## Crystals of space group Pa-3 and their calculated lattice parameters a

In the table below are the lattice parameters a of 12 crystals of space group Pa-3. These values were not taken from elsewhere but calculated by us with PBE in SIESTA 5.4.2. We list the mean atomic mass only for reference, since it follows from the chemical formula and not from the calculations.

| crystal | mean atomic mass (u) | a (Å) |
|---|---|---|
| AlHO2 | 15 | 4.810 |
| CoS2 | 41 | 5.491 |
| CdP2 | 58 | 6.403 |
| HfO2 | 70 | 5.192 |
| CoSe2 | 72 | 5.848 |
| PdAs2 | 85 | 6.129 |
| PtP2 | 86 | 5.768 |
| AgAs2 | 86 | 6.409 |
| CoTe2 | 105 | 6.317 |
| RuTe2 | 119 | 6.527 |
| HgSe2 | 120 | 6.825 |
| PtBi2 | 204 | 6.876 |

Of all the entries, PtBi2 shows the largest lattice parameter a, namely 6.876 Å, and AlHO2 the smallest, namely 4.810 Å. There is a general tendency for the lattice parameter a to be larger where the mean atomic mass is higher, even if not every crystal follows it. This tendency does not hold everywhere. PtP2 has a higher mean atomic mass than CdP2 (86 u against 58 u), yet its lattice parameter a of 5.768 Å is smaller than the 6.403 Å of CdP2.